## Calculated effective hole mass and band gap of crystals that contain yttrium

The table below lists the calculated effective hole mass and band gap of 6 crystals that contain yttrium, obtained with PBE in VASP. These values were computed on structures relaxed beforehand with PBEsol. Only the mean atomic mass was obtained without calculation, simply from the formula.

| crystal | structure | hole mass (mₑ) | mean atomic mass (u) | band gap (eV) |
|---|---|---|---|---|
| YNbO4 | P-4m2 | 1.39 | 41.0 | 1.70 |
| LaYNb2O8 | C2 | 1.82 | 45.1 | 3.61 |
| Y2Sc4GaInN8 | Fmm2 | 0.38 | 40.9 | 0.70 |
| LaYTa2O8 | C2 | 2.13 | 59.8 | 3.99 |
| YAlInN3 | I4mm | 0.31 | 45.5 | 1.09 |
| YInO3 | R3c | 2.07 | 50.3 | 2.75 |

If the rows are compared pairwise, the one with the larger band gap usually also has the larger effective hole mass. LaYNb2O8 runs against this trend. Its band gap is larger than that of YInO3 (3.61 eV against 2.75 eV), yet its effective hole mass is smaller (1.82 mₑ against 2.07 mₑ). At the top of the range stands LaYTa2O8, with a band gap of 3.99 eV. At the bottom stands Y2Sc4GaInN8, with 0.70 eV.